### A table of volume per atom, density and net spin moment per atom for crystals of four elements

These are calculated values, not measured ones: volume per atom, density and net spin moment per atom for 8 crystals of four elements, computed with PBE using GPAW 26.7.0. The mean atomic mass is listed for reference. It was not computed. It is fixed by the formula.

```
crystal      structure  mean atomic mass (u)  volume per atom (Å³)  density (g/cm³)  net moment per atom (μB)
Hf2TiMoSi2      P2_1/m                    93                16.997            9.069                      0.09
La2AlNiO6         C2/m                    46                11.528            6.619                      0.10
Al6Co3AgPt2      P-3m1                    70                13.540            8.551                      0.12
CeTi2Ga2Sb        P4mm                    83                21.623            6.362                      0.14
Sr2RuSnO6        Fm-3m                    49                13.159            6.196                      0.20
La2TiFeO6        Fm-3m                    48                12.405            6.392                      0.40
Cs2MnFeS4         Imm2                    63                29.792            3.517                      0.53
VCr4CuS8         F-43m                    41                17.698            3.880                      0.71
```

A rough rule holds in this set. A higher density tends to come with a smaller net spin moment per atom. Treat it as a tendency only. Here is a case that breaks the rule. Al6Co3AgPt2 has a density of 8.551 g/cm³, La2AlNiO6 one of 6.619 g/cm³. So the density is higher for Al6Co3AgPt2. Its net spin moment per atom is 0.12 μB, though, and that is larger than 0.10 μB for La2AlNiO6.